The table below lists the band gap, electron affinity and ionisation energy of 8 films that contain tellurium, which we calculate with PBE in GPAW 26.7.0. The crystal structures come from an earlier relaxation with PBEsol.

<table>
<tr><th>crystal</th><th>crystal structure</th><th>film</th><th>band gap (eV)</th><th>electron affinity (eV)</th><th>ionisation energy (eV)</th></tr>
<tr><td>LiAgTe(110)</td><td>half-Heusler</td><td>4.6 Å</td><td>1.442</td><td>2.88</td><td>4.321</td></tr>
<tr><td>GeTe(11-20)</td><td>R3m</td><td>6.2 Å</td><td>0.586</td><td>4.10</td><td>4.687</td></tr>
<tr><td>Ge2TeS(11-20)</td><td>R3m</td><td>6.0 Å</td><td>0.597</td><td>4.15</td><td>4.749</td></tr>
<tr><td>AlCuTe2(110)</td><td>I-42d</td><td>8.5 Å</td><td>0.873</td><td>3.88</td><td>4.754</td></tr>
<tr><td>In2TeC(11-20)</td><td>R3m</td><td>3.9 Å</td><td>1.142</td><td>3.67</td><td>4.812</td></tr>
<tr><td>BeTe(110)</td><td>zinc blende</td><td>9.9 Å</td><td>1.526</td><td>3.72</td><td>5.247</td></tr>
<tr><td>Mg2Zn2Te3S(010)</td><td>Cm</td><td>6.4 Å</td><td>2.035</td><td>3.46</td><td>5.496</td></tr>
<tr><td>Zn2TeSe(11-20)</td><td>P3m1</td><td>6.2 Å</td><td>2.168</td><td>3.44</td><td>5.609</td></tr>
</table>

The band gap is largest for Zn2TeSe(11-20), at 2.168 eV, and smallest for GeTe(11-20), at 0.586 eV. Crystals with a larger electron affinity tend to have a smaller band gap, though the relation is not strict. Compared with LiAgTe(110), Mg2Zn2Te3S(010) has a larger electron affinity, 3.46 eV against 2.88 eV, but a band gap that is larger, 2.035 eV against 1.442 eV.